Computed elastic constant C44 and mean nearest-neighbour distance for crystals of space group P4/mmm

Each row is one of 11 crystals of space group P4/mmm, and the columns give its elastic constant C44 and mean nearest-neighbour distance as calculated with rigid-ion Morse using LAMMPS.

| crystal | C44 (GPa) | mean nearest-neighbour distance (Å) |
|---|---|---|
| Sr2ZrSnO6 | 79 | 2.2140 |
| Ba2CaSn3O9 | 86 | 2.2026 |
| BaZrAl2O6 | 107 | 2.0027 |
| BaSrTiSnO6 | 107 | 2.1542 |
| MgZn3O4 | 118 | 2.0818 |
| Ba2CaTi3O9 | 122 | 2.1221 |
| TiZn2SiO6 | 133 | 1.9704 |
| CaZrAl2O6 | 135 | 1.9711 |
| BaCaGe2O6 | 149 | 2.0527 |
| Ca2TiSiO6 | 151 | 1.9929 |
| BaSr2Ge3O9 | 157 | 2.0783 |

- Crystals with a larger mean nearest-neighbour distance mostly have a lower elastic constant C44.
- Not every pair follows this. For BaSr2Ge3O9 and TiZn2SiO6 the mean nearest-neighbour distance is 2.0783 Å and 1.9704 Å, and the elastic constant C44 is 157 GPa and 133 GPa, so BaSr2Ge3O9 has the larger mean nearest-neighbour distance but the higher elastic constant C44.
- The 3 crystals that contain tin have a mean elastic constant C44 of 91 GPa, the others one of 134 GPa.
- With 2.0818 Å and 2.0783 Å, MgZn3O4 and BaSr2Ge3O9 are close in mean nearest-neighbour distance, yet their elastic constant C44 is quite different, 118 GPa and 157 GPa.